## Table of minimum direct gaps for crystals of space group I4/mmm

The table lists 8 crystals of space group I4/mmm together with their minimum direct gaps, as calculated with r2SCAN in VASP. The crystal structures were relaxed beforehand with LDA. The mean atomic mass needs no calculation, since the formula fixes it.

| crystal | minimum direct gap (eV) | mean atomic mass (u) |
|---|---|---|
| LiBrF | 0.956 | 35.3 |
| Ta2O5 | 2.126 | 63.1 |
| SrCaTi4Sn2O12 | 1.700 | 37.4 |
| Pb5SeS4 | 0.409 | 124.3 |
| NaBrF | 1.447 | 40.6 |
| Li4WO4 | 1.177 | 30.6 |
| CsBrF | 3.095 | 77.3 |
| Ag4WO4 | 1.242 | 75.5 |

Knowing the minimum direct gap of a crystal in this table tells us little about its mean atomic mass.